**Density of states near the Fermi level and work function calculated for films with (11-20) faces**

All values of density of states near the Fermi level and work function in this table come from RPBE calculations performed with SIESTA on 11 films with (11-20) faces. For every crystal, the structure entering these calculations had first been relaxed with PBEsol.

| crystal | crystal structure | film | DOS within 0.2 eV of the Fermi level (states/eV per atom) | work function (eV) |
|---|---|---|---|---|
| FeNi(11-20) | WC type | 7.4 Å | 1.038 | 3.68 |
| NaMoO2(11-20) | R-3m | 4.2 Å | 0.593 | 1.86 |
| Li4InAg2Bi(11-20) | R3m | 9.3 Å | 0.348 | 3.48 |
| TaNbC2(11-20) | P-6m2 | 7.6 Å | 0.373 | 3.33 |
| Mo2N(11-20) | R-3m | 5.8 Å | 0.693 | 3.53 |
| La2CuAgSi2(11-20) | P-6m2 | 8.5 Å | 0.581 | 2.85 |
| ScTaC2(11-20) | R-3m | 6.3 Å | 0.185 | 3.04 |
| TaC(11-20) | WC type | 6.0 Å | 0.444 | 3.33 |
| CoNiPd(11-20) | P3m1 | 6.5 Å | 1.126 | 4.13 |
| CoNiCu(11-20) | P3m1 | 3.7 Å | 1.234 | 3.98 |
| NiCu(11-20) | R-3m | 6.2 Å | 1.025 | 4.01 |

Moving to entries with a larger work function, one usually finds that the density of states near the Fermi level is higher as well. Compared with NaMoO2(11-20), Li4InAg2Bi(11-20) has a larger work function (3.48 eV vs. 1.86 eV) and still a lower density of states near the Fermi level (0.348 states/eV per atom vs. 0.593 states/eV per atom), contrary to the trend.